The minimum optical phonon frequency, density, transverse speed of sound and formation energy of 7 crystals that contain nitrogen were calculated with PET-OMAD-S in UPET 0.3.1, and the results are collected in the following table.

| crystal | structure | min. optical phonon at Γ (cm⁻¹) | density (g/cm³) | transverse speed of sound (km/s) | formation energy (eV/atom) |
|---|---|---|---|---|---|
| ZrHf2C2N | P3m1 | 112.84 | 11.11 | 3.8 | -1.3733 |
| Zr2NbCN2 | I4mm | 154.99 | 7.51 | 4.4 | -1.4169 |
| ZrTiMoN3 | I4mm | 71.09 | 7.37 | 3.5 | -1.3743 |
| HfTi3CN | Amm2 | 111.07 | 7.30 | 4.1 | -1.0741 |
| Zr5SiN8 | F-43m | 69.21 | 5.65 | 4.3 | -1.4873 |
| Al2In3As4N | R3m | 30.42 | 5.06 | 2.4 | -0.1349 |
| Sc5GaN6 | C2/m | 102.53 | 4.82 | 5.4 | -1.7561 |

With 5.4 km/s, Sc5GaN6 has the highest transverse speed of sound of all entries, whereas the transverse speed of sound of Al2In3As4N, 2.4 km/s, is the lowest. Transverse speed of sound and formation energy are negatively correlated in this set: crystals whose transverse speed of sound is higher mostly have a lower formation energy. One exception concerns HfTi3CN and ZrTiMoN3. The transverse speed of sound is higher for HfTi3CN (4.1 km/s) than for ZrTiMoN3 (3.5 km/s), whereas the formation energy is higher for HfTi3CN (-1.0741 eV/atom) than for ZrTiMoN3 (-1.3743 eV/atom).